# Data on bulk modulus, longitudinal speed of sound and Poisson's ratio for crystals that contain platinum

The table lists the bulk modulus, longitudinal speed of sound and Poisson's ratio of 14 crystals that contain platinum, calculated with PET-OMat-S in UPET.

| crystal | bulk modulus (GPa) | longitudinal speed of sound (km/s) | Poisson's ratio |
|---|---|---|---|
| Al5Co2Pt3 (C2/m) | 169.71 | 4.9 | 0.3467 |
| PdPt3Si2Ge2 (Pm) | 149.09 | 4.4 | 0.3456 |
| Pd6Pt2SiGe7 (Cm) | 129.46 | 4.4 | 0.3415 |
| Al8Cd2NiPt (P2/m) | 79.67 | 4.8 | 0.3408 |
| CoNi2PtGe4 (Pm) | 137.42 | 4.6 | 0.3347 |
| Pd2Pt2Si3Ge (Pm) | 149.40 | 4.7 | 0.3334 |
| NiPt3Si4 (Cm) | 170.45 | 4.9 | 0.3305 |
| Sr2Pd3Pt (R-3m) | 86.74 | 3.8 | 0.3233 |
| Al3CuPtRh3 (P4mm) | 187.75 | 5.4 | 0.3146 |
| NiPtMo (Imm2) | 244.16 | 5.2 | 0.3144 |
| Al8CoNiPt2Ru4 (I4/mmm) | 182.34 | 6.0 | 0.2758 |
| MnFe2Ni5Pt4 (Pmm2) | 176.88 | 4.7 | 0.2726 |
| Li2PtP2O7 (Imma) | 34.68 | 4.1 | 0.1964 |
| FeCoPt2 (Pmm2) | 89.75 | 3.8 | 0.0735 |

A higher bulk modulus mostly goes with a higher longitudinal speed of sound. The trend does not hold for PdPt3Si2Ge2 and Al8Cd2NiPt. Although the bulk modulus of PdPt3Si2Ge2 is higher (149.09 GPa versus 79.67 GPa), its longitudinal speed of sound, 4.4 km/s, is lower than that of Al8Cd2NiPt, 4.8 km/s. Averaged over the 4 crystals that contain aluminium, the longitudinal speed of sound is 5.3 km/s. The remaining crystals average 4.5 km/s.